The following table contains calculated values of the minimum optical phonon frequency, maximum zone-centre phonon frequency without LO shift and volume per atom for 10 crystals that contain phosphorus. The calculations were carried out in VASP with r2SCAN.

```
crystal            min. optical phonon at Γ (cm⁻¹)  max. phonon at Γ, no LO shift (cm⁻¹)  volume per atom (Å³)
BiP (R3m)                                    159.7                                235.16                26.129
Al6Sb3As2P (P3m1)                             38.9                                430.97                25.669
InPS4 (I-4)                                   84.8                                546.18                24.854
Al2InSbP2 (Cm)                                72.0                                435.44                24.810
InSiP (R3m)                                   50.7                                467.83                23.698
AlGaIn2P4 (P-4m2)                             65.6                                430.58                22.888
B4Sb2AsP (P3m1)                               83.8                                747.90                15.380
WP2 (Cmc2_1)                                 162.1                                545.13                14.781
AlB3P4 (Amm2)                                128.6                                747.41                13.858
Al4PN3 (Amm2)                                161.5                                675.60                12.609
```

Of the crystals listed, BiP has the largest volume per atom, at 26.129 Å³, and Al4PN3 the smallest, at 12.609 Å³. Crystals with a higher maximum zone-centre phonon frequency without LO shift mostly have a smaller volume per atom. This does not hold for InPS4 and AlGaIn2P4. The maximum zone-centre phonon frequency without LO shift of InPS4 is higher (546.18 cm⁻¹ against 430.58 cm⁻¹), but its volume per atom is larger (24.854 Å³ against 22.888 Å³). The tendency is also not followed by B4Sb2AsP and Al4PN3. For B4Sb2AsP, the maximum zone-centre phonon frequency without LO shift (747.90 cm⁻¹) is higher than for Al4PN3 (675.60 cm⁻¹), but the volume per atom (15.380 Å³) is larger than for Al4PN3 (12.609 Å³).